Table of maximum shift of a host atom and defect formation energy for point defects in crystals that contain oxygen

The table below lists the maximum shift of a host atom and defect formation energy of 11 point defects in crystals that contain oxygen, all calculated with MACE-MPA-0 in MACE 0.3.16.

```
crystal     crystal structure                                                                        defect  max. shift of a host atom (Å)  defect formation energy (eV)
ZnCdO2                  P-4m2  Zn-on-Cd antisite, −2.4% biaxial strain in the (001) plane, cell of 32 atoms                           0.18                         −0.86
LaTaO4                 Cmc2_1                                     O vacancy (site 2 of 4), cell of 23 atoms                           0.14                          6.43
Sr2TiNbO6              P4/mmm                                    O vacancy (next to 2 Nb), cell of 29 atoms                           0.22                          5.86
Mg3Zn2CdO6                 Cm                                     O vacancy (site 1 of 6), cell of 23 atoms                           0.87                          5.15
ScAlCu2O4                P2/m                                              O interstitial, cell of 33 atoms                           0.35                         −0.16
CdO                 rock salt                                              O interstitial, cell of 33 atoms                           0.71                          1.18
SiGeSn2O8                C2/m                                           Si-on-Sn antisite, cell of 36 atoms                           0.25                         −2.39
LuScSi2O7                  C2                                              H interstitial, cell of 34 atoms                           0.67                          0.40
Zr3HfO8                  Pmm2                                             Cu interstitial, cell of 25 atoms                           0.38                          4.39
YGaO3                     R32                                            Ga-on-Y antisite, cell of 40 atoms                           0.36                          3.93
MgZnGe2O6                  R3                                     O vacancy (4-fold site), cell of 39 atoms                           0.21                          4.80
```

The O vacancy in Mg3Zn2CdO6 has the largest maximum shift of a host atom in the table, at 0.87 Å, and the O vacancy in LaTaO4 has the smallest maximum shift of a host atom, at 0.14 Å. We find no clear relation between the maximum shift of a host atom and the defect formation energy in this table. The 3 crystals that contain cadmium have a mean maximum shift of a host atom of 0.59 Å, compared with 0.32 Å for the rest.

The defects considered here are neutral. Their energies are given for atoms exchanged with the pure elements.